# The lattice parameter c and density of states near the Fermi level of crystals of space group P6_3mc that contain sulfur from calculation

The lattice parameter c and density of states near the Fermi level reported here for 8 crystals of space group P6_3mc that contain sulfur are calculated values. I obtained them with PBE+D3(BJ), as implemented in VASP 6.6.1, and list them in the table.

\begin{tabular}{lrr}
\hline
crystal & c (Å) & DOS within 0.2 eV of the Fermi level (states/eV per atom) \\
\hline
SnTeS & 14.0694 & 0.664 \\
ReTeS & 13.1212 & 0.780 \\
NbTeS & 12.8109 & 1.103 \\
ReSeS & 12.6230 & 0.728 \\
NbS2 & 11.6989 & 0.558 \\
TiS2 & 11.3395 & 0.180 \\
PtTeS & 10.8554 & 0.535 \\
PtSeS & 10.6803 & 0.575 \\
\hline
\end{tabular}

The density of states near the Fermi level ranges from 0.180 states/eV per atom for TiS2 to 1.103 states/eV per atom for NbTeS. Crystals with a larger lattice parameter c tend to have a higher density of states near the Fermi level as well, although the trend is not strict. I find a departure from this tendency in SnTeS and NbTeS. The lattice parameter c is 14.0694 Å for SnTeS and 12.8109 Å for NbTeS, so it is larger for SnTeS, yet the density of states near the Fermi level of SnTeS, 0.664 states/eV per atom, is lower than the 1.103 states/eV per atom of NbTeS. I find a mean density of states near the Fermi level of 0.770 states/eV per atom for the 4 crystals that contain tellurium, and of 0.510 states/eV per atom for the rest.